**Crystals of space group P3m1 that contain arsenic, Poisson's ratio, static permittivity, electronic permittivity and elastic constant C11**

Below are Poisson's ratio, static permittivity, electronic permittivity and elastic constant C11 for 6 crystals of space group P3m1 that contain arsenic. The values were computed with PBE, using VASP.

| crystal | Poisson's ratio | static relative permittivity | electronic relative permittivity | C11 (GPa) |
|---|---|---|---|---|
| ScAlAs2 | 0.3823 | 13.27 | 9.73 | 82.6 |
| Al2AsP | 0.2629 | 11.01 | 8.81 | 136.4 |
| Al3AsP2 | 0.2581 | 10.78 | 8.57 | 144.9 |
| Al3As2P | 0.2554 | 11.17 | 9.04 | 136.1 |
| AlB2AsP2 | 0.1950 | 10.81 | 10.15 | 224.3 |
| B3SbAsP | 0.1545 | 10.68 | 10.36 | 279.1 |

Elastic constant C11: maximum 279.1 GPa (B3SbAsP), minimum 82.6 GPa (ScAlAs2). Elastic constant C11 and static permittivity tend to move in opposite directions: where elastic constant C11 is higher, static permittivity is mostly lower. The tendency does not hold for AlB2AsP2 and Al3AsP2. Although the elastic constant C11 of AlB2AsP2 (224.3 GPa) is higher than that of Al3AsP2 (144.9 GPa), its static permittivity (10.81) is higher than that of Al3AsP2 (10.78).